Table of maximum gap near the Fermi level and maximum atomic spin moment for point defects in crystals that contain oxygen

The table lists maximum gap near the Fermi level and maximum atomic spin moment for 8 point defects in crystals that contain oxygen, calculated with vdW-DF-cx in SIESTA 5.4.2. The crystal structures had been relaxed with PBE before these calculations.

```
crystal    crystal structure                                      defect  max. gap near the Fermi level (eV)  max. spin moment of an atom (μB)
ZrHfO4                 I-4m2                  Bi-doped, cell of 30 atoms                                 2.5                               0.2
Al3GaO6                   R3                  Sn-doped, cell of 40 atoms                                 3.2                               0.3
YMn2O4                  C2/c                                      25% Fe                                 0.3                               4.5
KBrO3                    R3m           Br interstitial, cell of 46 atoms                                 2.8                               0.5
Zr3HfO8                P-42m                  Nb-doped, cell of 24 atoms                                 3.1                               0.7
HfTiPb2O6               Pmm2                                     8.33% F                                 2.6                               0.4
MgZnO2                  P3m1  Zn vacancy (site 3 of 3), cell of 35 atoms                                 1.7                               0.4
Mg3Zn4O7                 R3m  Mg vacancy (site 1 of 3), cell of 41 atoms                                 1.3                               0.4
```

Maximum gap near the Fermi level and maximum atomic spin moment show no clear relation in this table. The maximum atomic spin moment is largest for YMn2O4 with 25% Fe (4.5 μB) and smallest for Bi-doped ZrHfO4 (0.2 μB).